### Calculated density and mean nearest-neighbour distance of crystals of space group P4/mmm that contain molybdenum

For 8 crystals of space group P4/mmm that contain molybdenum, the density and mean nearest-neighbour distance were determined by calculation. The method was PET-OMAD-S and the code was UPET. The mean atomic mass requires no calculation, as it is fixed by the chemical formula.

```
crystal  mean atomic mass (u)  density (g/cm³)  mean nearest-neighbour distance (Å)
MoSiN2                     38              6.6                                2.103
TiAl6Mo                    38              4.2                                2.672
TiMoN2                     43              7.5                                2.123
ZrMoN2                     54              8.3                                2.204
HfMoN2                     76             11.8                                2.196
TiRu6Mo                    94             11.3                                2.681
WMo5                      111             11.9                                2.713
Ta3Mo                     160             15.6                                2.803
```

In broad terms, the mean atomic mass tends to be higher where the density is higher. Comparing HfMoN2 with TiRu6Mo illustrates a departure from the trend. With a density of 11.8 g/cm³ against 11.3 g/cm³, HfMoN2 might be expected to follow the pattern, yet its mean atomic mass of 76 u is lower than the 94 u found for TiRu6Mo. TiRu6Mo has the heavier atoms yet the lower density, a result attributable to its volume per atom of 13.79 Å³, compared with 10.60 Å³ for HfMoN2.